The net spin moment per atom and formation energy of 11 crystals of space group Amm2 were calculated with PBE+U, using VASP 6.6.1, and are collected in the table.

```
crystal	net moment per atom (μB)	formation energy (eV/atom)
SrNi2PbO6	0.2	-1.423
Rb4VCoO6	0.0	-1.920
Cr2FeO5	0.6	-1.979
Co6OF11	0.1	-2.252
V8Co2O15F5	0.5	-2.460
V5FeO9F3	0.7	-2.512
CaV2PbO6	0.0	-2.514
V5CrO9F3	0.6	-2.636
Mn6OF11	1.1	-2.849
BaLa3Ni2O8	0.2	-2.860
Ca3LaCr2O8	0.1	-3.002
```

In this set, formation energy and net spin moment per atom do not appear to be related in any clear way. The mean net spin moment per atom is 0.6 μB among the 5 crystals that contain fluorine and 0.2 μB among the remainder.